**Crystals of space group Imm2: density and effective hole mass**

Here 6 crystals of space group Imm2 are set side by side by their density and effective hole mass. Every value was computed with RPBE using SIESTA.

| crystal | density (g/cm³) | hole mass (mₑ) |
|---|---|---|
| HfTi2SnO8 | 5.992 | 2.2 |
| AlGaInN3 | 6.489 | 0.6 |
| ScAlGaN3 | 4.971 | 0.5 |
| YAlGaN3 | 5.499 | 0.4 |
| Al3As2P | 3.111 | 0.3 |
| Al3Sb2As | 3.854 | 0.2 |

- Of all the crystals listed, AlGaInN3 has the highest density, namely 6.489 g/cm³, and Al3As2P the lowest, namely 3.111 g/cm³.
- As a rule, crystals with a higher density here also have a larger effective hole mass, though the pattern is not without exceptions.
- Not every crystal follows suit. Although AlGaInN3 exceeds HfTi2SnO8 in density, with 6.489 g/cm³ against 5.992 g/cm³, its effective hole mass of 0.6 mₑ is smaller than that of HfTi2SnO8, which is 2.2 mₑ.
- A mean density of 5.653 g/cm³ for the 3 crystals that contain gallium stands against 4.319 g/cm³ for all the others.

Whether all of these crystals can be produced is a question such calculations leave open. Some of them are, for now, purely hypothetical.